Calculated electron affinity, ionisation energy and minimum direct gap for films with (100) faces

Calculated values of electron affinity, ionisation energy and minimum direct gap for 11 films with (100) faces follow. All runs used AM05 in SIESTA 5.4.2. The structures were relaxed beforehand with PBE.

\begin{tabular}{lrrrrr}
\hline
crystal & crystal structure & film & electron affinity (eV) & ionisation energy (eV) & minimum direct gap (eV) \\
\hline
CsVAs2Te7(100) & C2 & 5.3 Å & 4.3 & 4.59 & 0.39 \\
LiBeAs(100) & P4/nmm & 5.6 Å & 3.8 & 4.24 & 0.63 \\
In5AsN4(100) & Imm2 & 7.3 Å & 4.3 & 4.83 & 0.71 \\
BaZrS3(100) & Pnma & 10.8 Å & 4.7 & 5.59 & 0.89 \\
CdHg4Se5(100) & I-4m2 & 6.6 Å & 4.3 & 5.37 & 1.03 \\
Zn4HgTeSe4(100) & Imm2 & 6.3 Å & 3.9 & 5.41 & 1.51 \\
Pb5SeS4(100) & Immm & 4.3 Å & 3.0 & 4.72 & 1.87 \\
MgZnO2(100) & C2/m & 12.9 Å & 2.6 & 4.95 & 2.44 \\
Mg5TeSe3S(100) & Imm2 & 4.3 Å & 2.8 & 5.58 & 2.80 \\
ZnSiO3(100) & C2/m & 5.9 Å & 4.1 & 7.23 & 3.18 \\
ZrO2(100) & Pca2\_1 & 5.3 Å & 3.3 & 7.00 & 3.70 \\
\hline
\end{tabular}

As a rule, a higher ionisation energy goes with a larger minimum direct gap in this table. One exception: BaZrS3(100) has a higher ionisation energy than MgZnO2(100) (5.59 eV against 4.95 eV), while its minimum direct gap is smaller (0.89 eV against 2.44 eV). The tendency also fails for CdHg4Se5(100) and Pb5SeS4(100). Although the ionisation energy of CdHg4Se5(100) is higher (5.37 eV against 4.72 eV), its minimum direct gap is smaller (1.03 eV against 1.87 eV for Pb5SeS4(100)). The minimum direct gap of BaZrS3(100) is 0.89 eV, that of Mg5TeSe3S(100) 2.80 eV, although their ionisation energy is nearly the same (5.59 eV against 5.58 eV). The ionisation energy is highest for ZnSiO3(100) (7.23 eV) and lowest for LiBeAs(100) (4.24 eV).